These 16 crystals that contain lead are listed with their density, mean nearest-neighbour distance and band gap, which we calculated with PBE in GPAW. No calculation is needed for the mean atomic mass, since the formula fixes it.

| crystal | mean atomic mass (u) | density (g/cm³) | mean nearest-neighbour distance (Å) | band gap (eV) |
|---|---|---|---|---|
| TaFePb2O6 (Fm-3m) | 74.7 | 9.398 | 2.18 | 0.325 |
| ZrTi2Sn2Pb2 (Fmmm) | 119.8 | 8.598 | 2.96 | 0.000 |
| GePbO4 (Cmmm) | 57.3 | 7.869 | 1.97 | 0.000 |
| CdPb3Se4 (Pm-3m) | 131.2 | 7.665 | 3.05 | 0.000 |
| SnPb4Te4Se (Imm2) | 153.7 | 7.556 | 3.14 | 0.423 |
| ZnPbH4 (P4/mmm) | 46.1 | 6.855 | 2.14 | 0.000 |
| Li6AlPb5 (P3m1) | 92.1 | 6.814 | 3.01 | 0.000 |
| NaPb (CsCl type) | 115.1 | 6.701 | 3.33 | 0.000 |
| PdPbF4 (I4/mcm) | 64.9 | 6.598 | 2.11 | 0.891 |
| SnPb2Se4 (Ama2) | 121.3 | 6.507 | 2.71 | 1.269 |
| Mg2PbN2 (P-3m1) | 56.8 | 6.333 | 2.28 | 0.000 |
| HfTi2PbS6 (P4/mmm) | 67.4 | 5.542 | 2.54 | 0.000 |
| Si2Pb (P3m1) | 87.8 | 5.410 | 2.53 | 0.000 |
| Si5Ge6Pb (C2) | 65.3 | 4.608 | 2.45 | 0.283 |
| Li2SiPb (P6_3/mmc) | 62.3 | 4.596 | 2.83 | 0.000 |
| Cs2SnPbBr6 (P4/mmm) | 107.1 | 4.207 | 3.21 | 1.063 |

The mean nearest-neighbour distance spans from GePbO4, at 1.97 Å, to NaPb, at 3.33 Å. On the whole, the crystals with a larger mean nearest-neighbour distance are also the ones with a higher mean atomic mass. Take Li2SiPb and TaFePb2O6: the mean nearest-neighbour distance is larger for Li2SiPb (2.83 Å against 2.18 Å), but the mean atomic mass is lower (62.3 u against 74.7 u).

With PBE, calculated band gaps tend to come out smaller than the measured values.